This table presents the volume per atom and formation energy of 18 crystals of space group R-3m. The values were computed with LDA using VASP 6.6.1.

```json
[
  {"crystal": "SiB4", "volume per atom (Å³)": 8.9, "formation energy (eV/atom)": 0.245},
  {"crystal": "Ti3Nb2N5", "volume per atom (Å³)": 9.6, "formation energy (eV/atom)": -1.894},
  {"crystal": "Ti3NbC4", "volume per atom (Å³)": 10.0, "formation energy (eV/atom)": -0.875},
  {"crystal": "FeNi", "volume per atom (Å³)": 10.2, "formation energy (eV/atom)": 0.021},
  {"crystal": "W3N2", "volume per atom (Å³)": 11.1, "formation energy (eV/atom)": -0.241},
  {"crystal": "Hf5CN4", "volume per atom (Å³)": 11.3, "formation energy (eV/atom)": -1.999},
  {"crystal": "Hf3TiC4", "volume per atom (Å³)": 11.4, "formation energy (eV/atom)": -0.979},
  {"crystal": "AlCu6Pt", "volume per atom (Å³)": 11.9, "formation energy (eV/atom)": -0.123},
  {"crystal": "NiPd", "volume per atom (Å³)": 12.4, "formation energy (eV/atom)": 0.086},
  {"crystal": "Ca2Pt3O8", "volume per atom (Å³)": 12.8, "formation energy (eV/atom)": -1.748},
  {"crystal": "Y5P2N3", "volume per atom (Å³)": 16.7, "formation energy (eV/atom)": -1.804},
  {"crystal": "Mg4Al3In", "volume per atom (Å³)": 19.6, "formation energy (eV/atom)": 0.004},
  {"crystal": "Mg4AlIn3", "volume per atom (Å³)": 21.3, "formation energy (eV/atom)": -0.070},
  {"crystal": "CsCd4P3", "volume per atom (Å³)": 24.5, "formation energy (eV/atom)": -0.184},
  {"crystal": "GaInTe2", "volume per atom (Å³)": 26.1, "formation energy (eV/atom)": -0.250},
  {"crystal": "Sn3Pb4Se7", "volume per atom (Å³)": 26.7, "formation energy (eV/atom)": -0.489},
  {"crystal": "LiICl2", "volume per atom (Å³)": 28.8, "formation energy (eV/atom)": -0.976},
  {"crystal": "YTlTe2", "volume per atom (Å³)": 31.8, "formation energy (eV/atom)": -1.026}
]
```

The volume per atom is largest for YTlTe2, with 31.8 Å³, and smallest for SiB4, with 8.9 Å³. Within this set, the formation energy does not follow the volume per atom in any recognizable way. For W3N2 the volume per atom is 11.1 Å³ and for Hf5CN4 it is 11.3 Å³, nearly the same value, but the formation energy is −0.241 eV/atom for the former and −1.999 eV/atom for the latter. Those 3 crystals in the table that contain titanium average 10.3 Å³ in volume per atom, while the others average 18.3 Å³. With LDA, volumes typically come out slightly smaller than measured, which makes the densities slightly too high.